This table collects r2SCAN+D4 results for the mean nearest-neighbour distance, density and band gap of 10 crystals that contain mercury. I performed the calculations with the unnamed code.

| crystal | mean nearest-neighbour distance (Å) | density (g/cm³) | band gap (eV) |
|---|---|---|---|
| HgH4C3Br2N (P-1) | 1.5163 | 4.1 | 2.8 |
| Cd5HgTe4Se2 (P3m1) | 2.7457 | 6.1 | 0.4 |
| MgHg3S4 (P3m1) | 2.5152 | 6.3 | 0.4 |
| CdHgTeSe (R3m) | 2.6958 | 6.8 | 0.0 |
| ZnHgSe2 (Pna2_1) | 2.4969 | 6.9 | 0.5 |
| Hg2AsI (R3m) | 2.6793 | 7.4 | 0.0 |
| MgHg3S2O2 (P3m1) | 2.2818 | 7.5 | 0.0 |
| HgTe (P3_221) | 2.7191 | 8.7 | 0.8 |
| HgF2 (fluorite) | 2.3966 | 9.3 | 1.5 |
| LaHg (CsCl type) | 3.3657 | 9.6 | 0.0 |

No consistent trend links the mean nearest-neighbour distance to the density among these crystals. The density ranges from 4.1 g/cm³ for HgH4C3Br2N to 9.6 g/cm³ for LaHg.